Below, 6 crystals that contain sulfur are listed together with their band gap and mean nearest-neighbour distance. All values were computed in GPAW with PBE+D3(BJ).

| crystal | structure | band gap (eV) | mean nearest-neighbour distance (Å) |
|---|---|---|---|
| Hf5Se8S2 | P3m1 | 0.255 | 2.635 |
| ZrHf3Se5S3 | P3m1 | 0.155 | 2.608 |
| TiSn3Se3S5 | P3m1 | 0.238 | 2.576 |
| PdPtTe2S2 | Pm | 0.000 | 2.529 |
| Ga2Ag2Se3S | P3m1 | 0.000 | 2.485 |
| TaNbMo2S8 | P-6m2 | 0.000 | 2.433 |

Mean nearest-neighbour distance and band gap are positively correlated in this set: crystals whose mean nearest-neighbour distance is larger mostly have a larger band gap. ZrHf3Se5S3 and TiSn3Se3S5 run counter to this tendency. With 2.608 Å, ZrHf3Se5S3 has a larger mean nearest-neighbour distance than TiSn3Se3S5 with 2.576 Å, but a smaller band gap: 0.155 eV compared with 0.238 eV. Calculations such as these cannot establish that every crystal listed can be made. Some of them exist only on paper.